The table below lists the density and mean nearest-neighbour distance of 15 crystals of four elements, all calculated with MS2 in GPAW 26.7.0.

<table>
<tr><th>crystal</th><th>density (g/cm³)</th><th>mean nearest-neighbour distance (Å)</th></tr>
<tr><td>YNi2B2C (I4/mmm)</td><td>6.232</td><td>1.85</td></tr>
<tr><td>Sr2NiTeO6 (Immm)</td><td>5.264</td><td>2.06</td></tr>
<tr><td>Ga3InAs2N2 (Pm)</td><td>5.806</td><td>2.12</td></tr>
<tr><td>RuWCN (Pmm2)</td><td>12.907</td><td>2.16</td></tr>
<tr><td>Ni3IrSi2Ge2 (Pm)</td><td>9.045</td><td>2.33</td></tr>
<tr><td>Ni3PdSi2Ge2 (Pm)</td><td>7.628</td><td>2.33</td></tr>
<tr><td>Ni2Ir2Si3Ge (Pm)</td><td>10.127</td><td>2.35</td></tr>
<tr><td>GaInAsP (Pmm2)</td><td>4.976</td><td>2.46</td></tr>
<tr><td>TiTaCo9W (P4mm)</td><td>11.555</td><td>2.50</td></tr>
<tr><td>GaIn2As2P (Imm2)</td><td>5.212</td><td>2.52</td></tr>
<tr><td>Ca6SiGeO2 (Fm-3m)</td><td>2.961</td><td>2.55</td></tr>
<tr><td>Zr3Ru2WSi3 (Amm2)</td><td>8.593</td><td>2.58</td></tr>
<tr><td>Cd4TeSeS2 (Cm)</td><td>5.315</td><td>2.59</td></tr>
<tr><td>In2AgAsSe2 (I-4m2)</td><td>5.648</td><td>2.63</td></tr>
<tr><td>HfMnIrGe (F-43m)</td><td>14.300</td><td>2.66</td></tr>
</table>

For mean nearest-neighbour distance, the extremes are HfMnIrGe (2.66 Å), with the largest value, and YNi2B2C (1.85 Å), with the smallest value. In this table, density and mean nearest-neighbour distance show no clear relation to each other.